The table below holds the band gap, density, effective hole mass and volume per atom of 10 crystals that contain lithium. All values were calculated with PBE in VASP.

```
crystal,structure,band gap (eV),density (g/cm³),hole mass (mₑ),volume per atom (Å³)
Li6HgO4,P4_2/nmc,1.869,4.45,2.11,10.378
LiMnPO4,Pnma,2.159,3.37,2.91,11.055
Ba2NaLiPd2H6,P-3m1,1.280,4.60,0.57,15.732
Li2AgF3,I4/mmm,1.127,4.05,1.21,12.213
Li2GaInO4,P-6m2,2.010,4.33,1.48,12.589
KLiSO,P3m1,0.704,1.84,2.08,21.218
Na3LiNb4O12,R3,4.014,4.14,3.23,12.820
Li2ZnSnSe4,I-4,1.484,4.18,0.43,25.500
Li2ZrWO6,R3,3.144,5.79,2.24,11.049
KLi2Ta2Nb2AgO12,R3,2.421,6.02,2.23,12.414
```

Crystals with a larger effective hole mass tend to have a larger band gap as well. An exception is KLiSO: its effective hole mass is larger than that of Li2ZnSnSe4 (2.08 mₑ against 0.43 mₑ), yet its band gap is smaller (0.704 eV against 1.484 eV). Of the crystals listed, Na3LiNb4O12 has the largest effective hole mass, at 3.23 mₑ, and Li2ZnSnSe4 the smallest effective hole mass, at 0.43 mₑ. Averaged over the 7 crystals that contain oxygen, the effective hole mass is 2.33 mₑ, against 0.74 mₑ for the rest.

Calculations of this kind do not show whether all of these crystals can be made, and some exist only on paper.